# Calculated Young's modulus, transverse speed of sound, Poisson's ratio and longitudinal speed of sound for crystals that contain oxygen

Calculated values of Young's modulus, transverse speed of sound, Poisson's ratio and longitudinal speed of sound for 13 crystals that contain oxygen follow. All runs used MACE-MPA-0 in MACE.

| crystal | Young's modulus (GPa) | transverse speed of sound (km/s) | Poisson's ratio | longitudinal speed of sound (km/s) |
|---|---|---|---|---|
| Ba3GeO (Pm-3m) | 55.99 | 2.04 | 0.27 | 3.649 |
| MgZn2Cd3O6 (P31m) | 76.18 | 2.23 | 0.37 | 4.974 |
| Zn2HgO3 (C2) | 77.90 | 1.95 | 0.38 | 4.455 |
| Cd4B3SbO10 (Cm) | 82.93 | 2.39 | 0.32 | 4.668 |
| MgTi4CdO8 (F-43m) | 98.81 | 2.77 | 0.40 | 6.643 |
| SmYCuO4 (I4mm) | 150.04 | 2.91 | 0.33 | 5.759 |
| ScGaSi2O7 (C2) | 177.28 | 4.22 | 0.31 | 7.984 |
| Lu3GaO6 (R3) | 179.44 | 2.75 | 0.31 | 5.242 |
| Y2CO (R-3m) | 189.23 | 3.73 | 0.24 | 6.399 |
| SrAl2SnO6 (R3) | 204.60 | 3.88 | 0.28 | 6.994 |
| LuGaO3 (cubic perovskite) | 235.36 | 3.20 | 0.30 | 5.979 |
| Al2CO (P-4m2) | 236.20 | 5.54 | 0.27 | 9.928 |
| Ba2SrHf2TiO9 (Cmmm) | 243.81 | 3.68 | 0.25 | 6.380 |

The highest Young's modulus belongs to Ba2SrHf2TiO9, the lowest to Ba3GeO. The Young's modulus tends to be higher where the transverse speed of sound is higher. Compare ScGaSi2O7 and LuGaO3: the transverse speed of sound is 4.22 km/s against 3.20 km/s, the Young's modulus 177.28 GPa against 235.36 GPa, so ScGaSi2O7 combines a higher transverse speed of sound with a Young's modulus that is lower. Likewise, SmYCuO4 has a higher transverse speed of sound than Lu3GaO6 (2.91 km/s against 2.75 km/s), while its Young's modulus is lower: 150.04 GPa against 179.44 GPa. MgTi4CdO8 and Lu3GaO6 have nearly the same transverse speed of sound (2.77 km/s and 2.75 km/s) but clearly different Young's modulus: 98.81 GPa against 179.44 GPa.